Below are band gap and mean nearest-neighbour distance of 17 crystals that contain mercury. All values were calculated with HSE06 in the unnamed code.

| crystal | band gap (eV) | mean nearest-neighbour distance (Å) |
|---|---|---|
| Zn2HgO3 (R-3m) | 2.122 | 2.05 |
| Zn2HgS3 (P1) | 1.643 | 2.37 |
| MgCd2HgSe4 (I-42m) | 1.554 | 2.61 |
| Mg2CdHg2Te5 (C222_1) | 1.380 | 2.81 |
| Mg2CdHg2Te5 (C222) | 1.376 | 2.81 |
| HgTe (P3_221) | 1.359 | 2.69 |
| Mg2CdHg2Te5 (I-4m2) | 1.260 | 2.81 |
| Mg4CdHg5Te10 (C2) | 1.202 | 2.81 |
| Zn2HgS3 (I2_12_12_1) | 1.185 | 2.42 |
| Cu2HgSiTe4 (I-42m) | 0.861 | 2.59 |
| Cu2HgGeTeSeS2 (Cm) | 0.769 | 2.38 |
| HgPb3S4 (P-43m) | 0.669 | 2.70 |
| HgCdTe2 (P3m1) | 0.578 | 2.84 |
| ZnHg3Te4 (P-43m) | 0.425 | 2.74 |
| HgPb3Se4 (P-43m) | 0.247 | 2.81 |
| Hg2C (antifluorite) | 0.000 | 2.59 |
| CdHg3O4 (Pm-3m) | 0.000 | 2.41 |

Between the band gap and the mean nearest-neighbour distance of these crystals no clear connection appears. Of all crystals here, HgCdTe2 has the largest mean nearest-neighbour distance and Zn2HgO3 the smallest.